## Density, minimum optical phonon frequency and shear modulus of crystals that contain tin

Calculations with SevenNet-l3i5 in SevenNet give the density, minimum optical phonon frequency and shear modulus of the 9 crystals that contain tin listed in the table below.

```
crystal       structure  density (g/cm³)  min. optical phonon at Γ (cm⁻¹)  shear modulus (GPa)
ZnSnAsP      I2_12_12_1            4.865                            69.41                24.58
Ba2SrSn3O9         Cmmm            6.620                            43.28                87.49
Cs2GeSnI6          P4/m            4.388                          -109.89                 7.38
SiGe3Sn2             Cm            5.043                            64.81                22.02
Ba3ZrSnPbO9        Amm2            6.943                            67.32                77.52
Zn2CdSnO4          C2/m            6.760                          -155.13                33.85
Sn5SeS4            C2/m            5.217                           -69.33                21.92
Al4CdSnO8         F-43m            4.900                           130.43                36.20
Sn3N4             I-43d            6.233                            79.01                44.97
```

Of all the crystals in the table, Ba2SrSn3O9 has the highest shear modulus, 87.49 GPa, and Cs2GeSnI6 the lowest, 7.38 GPa. As a broad tendency, the crystals with the higher shear modulus are also those with the higher density, but the tendency admits exceptions. Compare ZnSnAsP with Sn5SeS4. The shear modulus is 24.58 GPa for ZnSnAsP and 21.92 GPa for Sn5SeS4, so that of ZnSnAsP is higher. Even so, the density of ZnSnAsP, 4.865 g/cm³, is lower than that of Sn5SeS4, 5.217 g/cm³. Averaged over the 4 crystals that contain oxygen, the shear modulus comes to 58.77 GPa, compared with 24.17 GPa for the rest. By convention, imaginary phonon frequencies are listed in the table as negative numbers. A structure with such a frequency is not stable in this form.